# Calculated formation energy, mean nearest-neighbour distance and density for crystals that contain copper

Calculated formation energy, mean nearest-neighbour distance and density of 10 crystals that contain copper (PET-MAD-S 1.6, UPET). The mean atomic mass column comes from the formula alone.

| crystal | formation energy (eV/atom) | mean nearest-neighbour distance (Å) | mean atomic mass (u) | density (g/cm³) |
|---|---|---|---|---|
| LaCuSb2 (P4/nmm) | -0.8239 | 2.9258 | 111.49 | 7.42 |
| CaCu5 (F-43m) | -0.0383 | 2.6008 | 59.63 | 6.93 |
| Ga2CuSiN4 (P-6m2) | -0.2710 | 1.8817 | 35.89 | 5.77 |
| Li4CuAgAs2 (R3m) | -0.5228 | 2.5974 | 43.63 | 5.07 |
| AlCuAgIr (P3m1) | -0.1400 | 2.5719 | 97.65 | 11.23 |
| Ti3Cu2W (P4/mmm) | -0.0387 | 2.6700 | 75.76 | 8.47 |
| InCuSeS (Pm) | -0.6025 | 2.3768 | 72.35 | 5.27 |
| CuAgAuSn (P3m1) | 0.1937 | 2.7397 | 121.77 | 11.18 |
| KTiCuN2 (P-4m2) | -0.7032 | 2.1782 | 35.70 | 3.71 |
| MgCuSb (half-Heusler) | -0.3336 | 2.6762 | 69.87 | 5.90 |

Mean atomic mass and density tend to rise together. InCuSeS is an exception: its mean atomic mass is higher than that of CaCu5 (72.35 u against 59.63 u), yet its density is lower (5.27 g/cm³ against 6.93 g/cm³). Although its atoms are heavier, InCuSeS is the less dense of the two. Its volume per atom, 22.8 Å³ against 14.3 Å³ for CaCu5, accounts for this. The density ranges from 3.71 g/cm³ for KTiCuN2 to 11.23 g/cm³ for AlCuAgIr.